For 6 crystals of two elements I computed the elastic constant C12, longitudinal speed of sound, Poisson's ratio and transverse speed of sound with PBEsol+D3(BJ) in GPAW 26.7.0. The table gives the results.

```
crystal,C12 (GPa),longitudinal speed of sound (km/s),Poisson's ratio,transverse speed of sound (km/s)
MgO (rock salt),88,9.78,0.18,6.1
GaSb (zinc blende),43,4.18,0.27,2.4
CaHg (CsCl type),39,3.24,0.27,1.8
SrHg (CsCl type),30,2.82,0.28,1.6
BaHg (CsCl type),26,2.59,0.27,1.4
LiH (rock salt),8,11.15,0.07,7.6
```

Across these crystals, the longitudinal speed of sound shows no clear dependence on the elastic constant C12. Of all entries, MgO shows the highest elastic constant C12, at 88 GPa, while the lowest elastic constant C12 belongs to LiH, at 8 GPa. I see a steady fall in the elastic constant C12 along CaHg 39 GPa, SrHg 30 GPa, BaHg 26 GPa, a series in which one element moves down its group.